### Calculated Fermi velocity, mean nearest-neighbour distance and Poisson's ratio of crystals that contain copper

This table collects calculated Fermi velocity, mean nearest-neighbour distance and Poisson's ratio for 11 crystals that contain copper, obtained with PBE in GPAW.

| crystal | mean Fermi velocity (×10⁵ m/s) | mean nearest-neighbour distance (Å) | Poisson's ratio |
|---|---|---|---|
| CuIr (P4/mmm) | 3.3 | 2.67 | 0.358 |
| CuPd (CsCl type) | 3.7 | 2.61 | 0.367 |
| ZrCu2Ag (Heusler) | 4.0 | 2.74 | 0.367 |
| CuRh2Sn (Heusler) | 5.0 | 2.70 | 0.340 |
| AlNiCu2 (P2/m) | 5.3 | 2.52 | 0.351 |
| CuMo (P4/mmm) | 5.5 | 2.59 | 0.376 |
| ZrCu2Hg (Heusler) | 5.5 | 2.78 | 0.325 |
| Cu3Au (Cu3Au type) | 8.6 | 2.68 | 0.353 |
| CuPbPF (P4/mmm) | 9.5 | 2.31 | 0.289 |
| CuGePF (P4/mmm) | 10.8 | 2.24 | 0.262 |
| Al3Cu (Cmmm) | 11.4 | 2.75 | 0.312 |

Where the Poisson's ratio is higher, the Fermi velocity is usually lower. CuMo has a higher Poisson's ratio than CuIr (0.376 against 0.358), yet its Fermi velocity is higher: 5.5 ×10⁵ m/s against 3.3 ×10⁵ m/s.